Calculated volume per atom and density for 9 crystals of space group P6_3mc. Method PBE+D3(BJ), program GPAW. Mean atomic mass: taken from the formula, not computed.

```
crystal  mean atomic mass (u)  volume per atom (Å³)  density (g/cm³)
VPC2                    26.48                10.351              4.2
NbPC2                   36.98                11.462              5.4
TaPC2                   58.99                11.595              8.4
LiZnGe                  48.32                15.682              5.1
NbSbC2                  59.67                17.458              5.7
TaSbC2                  81.68                17.603              7.7
PtTeS                  118.25                20.430              9.6
ZnSe                    72.18                22.600              5.3
MgHgSe2                 95.71                27.647              5.7
```

Range of density: from 4.2 g/cm³ for VPC2 to 9.6 g/cm³ for PtTeS. Where the density is higher, the mean atomic mass is mostly higher too. Exception: TaPC2 has the higher density (8.4 g/cm³ vs 5.7 g/cm³ for MgHgSe2), but its mean atomic mass is lower (58.99 u vs 95.71 u). MgHgSe2 is the less dense of the two even though its atoms are heavier. The reason is space: the volume per atom is 27.647 Å³ for MgHgSe2, against 11.595 Å³ for TaPC2. Replacing one element down its group raises the density each time: VPC2 4.2 g/cm³, NbPC2 5.4 g/cm³, TaPC2 8.4 g/cm³.